Maximum atomic spin moment and formation energy in crystals that contain yttrium

Below are 10 crystals that contain yttrium. For each, the maximum atomic spin moment and formation energy are given. The values come from PBE calculations in VASP. The calculations describe each crystal but not its preparation. Some of these crystals are purely theoretical.

\begin{tabular}{lrrr}
\hline
crystal & structure & max. spin moment of an atom (μB) & formation energy (eV/atom) \\
\hline
YCr3FeC & P6/mmm & 1.8 & 0.112 \\
YCr4Ge2 & P4\_2/mnm & 0.0 & -0.099 \\
YCr6Ge6 & P6/mmm & 0.0 & -0.190 \\
Y8MnGa3 & P6\_3mc & 2.1 & -0.322 \\
YGa2Co3 & P6/mmm & 0.8 & -0.370 \\
YNiSnSb & I-42d & 0.0 & -0.431 \\
YGa3Ni2 & P6/mmm & 0.0 & -0.475 \\
Y5Mn4Rh11B4 & P4/mmm & 2.8 & -0.520 \\
YNi4SiGe & Pnma & 0.0 & -0.550 \\
Y2CoP3 & P6/mmm & 0.0 & -0.926 \\
\hline
\end{tabular}

YCr3FeC has the highest formation energy in the table, 0.112 eV/atom. Y2CoP3 has the lowest formation energy, -0.926 eV/atom. The maximum atomic spin moment does not predict the formation energy here. No clear tendency is visible. Crystals that contain chromium: 3 entries, mean formation energy -0.059 eV/atom. All others: mean formation energy -0.513 eV/atom.